**Computed lattice parameter c, bulk modulus, band gap and Young's modulus for crystals with the wurtzite structure**

Each row holds one of 12 crystals with the wurtzite structure, together with its lattice parameter c, bulk modulus, band gap and Young's modulus. The values come from WC calculations run in GPAW.

| crystal | c (Å) | bulk modulus (GPa) | band gap (eV) | Young's modulus (GPa) |
|---|---|---|---|---|
| MgTe | 7.4082 | 36.5 | 2.4 | 30 |
| HgTe | 7.5515 | 41.5 | 0.0 | 36 |
| CdTe | 7.4975 | 41.9 | 0.7 | 38 |
| CdSe | 7.0141 | 52.9 | 0.5 | 41 |
| ZnTe | 7.0318 | 50.9 | 1.3 | 62 |
| InAs | 7.0504 | 56.8 | 0.0 | 67 |
| InP | 6.8009 | 67.9 | 0.6 | 83 |
| BeTe | 6.5315 | 60.3 | 2.1 | 99 |
| GaAs | 6.6079 | 70.9 | 0.3 | 103 |
| AlP | 6.3440 | 87.2 | 1.8 | 113 |
| GaP | 6.3669 | 87.1 | 1.3 | 125 |
| BP | 5.2796 | 170.3 | 0.9 | 372 |

Sorting by bulk modulus brings out a trend: the Young's modulus is mostly higher where the bulk modulus is higher, even if not in every case. Against this tendency, CdSe has a higher bulk modulus than ZnTe (52.9 GPa against 50.9 GPa) but a lower Young's modulus (41 GPa against 62 GPa). Of all entries, BP has the highest bulk modulus (170.3 GPa) and MgTe the lowest (36.5 GPa).